We calculated the band gap and volume per atom of 17 crystals of space group Pnnm with PBEsol, using Quantum ESPRESSO 7.5, and list them in the following table.

```
crystal  band gap (eV)  volume per atom (Å³)
CrB4              0.00                 7.217
InTe              0.00                29.726
CoTe2             0.00                21.228
PtGe2             0.00                17.380
VS2               0.00                15.514
CrSb2             0.00                21.402
CuPtSn2           0.00                19.099
NiAs2             0.00                16.059
SiC               0.15                10.809
InSe              0.25                25.323
OsSb2             0.33                21.304
RuTe2             0.37                22.755
RuP2              0.47                14.273
FeS2              0.91                12.981
CN                3.76                 6.136
CaBr2             4.50                31.762
AlHO2             6.05                 6.954
```

The table shows no clear relation between volume per atom and band gap. The volume per atom is largest for CaBr2, at 31.762 Å³, and smallest for CN, at 6.136 Å³.